**Results for crystals that contain nitrogen: minimum direct gaps**

The minimum direct gaps of 14 crystals that contain nitrogen are listed below. They were computed with Quantum ESPRESSO 7.5, using LDA. The structures used here come from an earlier relaxation with PBEsol. The mean atomic mass in the table was not calculated. It is taken from the formula.

\begin{tabular}{lrrr}
\hline
crystal & structure & mean atomic mass (u) & minimum direct gap (eV) \\
\hline
YSc2Ga3N6 & P3m1 & 39.34 & 1.278 \\
Sr2BrN & R-3m & 67.29 & 1.817 \\
GaIn2N3 & P-3m1 & 56.90 & 0.676 \\
Sc2AlN3 & C2/m & 26.49 & 0.793 \\
LaCN2Cl & P2\_1/m & 42.88 & 3.611 \\
ScGaN2 & Pmc2\_1 & 35.67 & 2.562 \\
Li12MoTeN8 & P-4m2 & 19.04 & 2.722 \\
Al2InB3N6 & P3m1 & 23.77 & 0.730 \\
SrMg2N2 & P4mm & 32.85 & 1.382 \\
AlIn4N5 & I4/mmm & 55.63 & 1.031 \\
AlGaB2N4 & Amm2 & 21.79 & 3.156 \\
Y2ScInN4 & C2/m & 49.20 & 1.353 \\
Al2GaIn3N6 & P31m & 46.02 & 0.784 \\
Na4BN2Cl & P4/mmm & 20.78 & 1.144 \\
\hline
\end{tabular}

The minimum direct gap does not follow the mean atomic mass in any clear way in this table. The minimum direct gap of LaCN2Cl is 3.611 eV, the largest in the table. The minimum direct gap of GaIn2N3 is 0.676 eV, the smallest.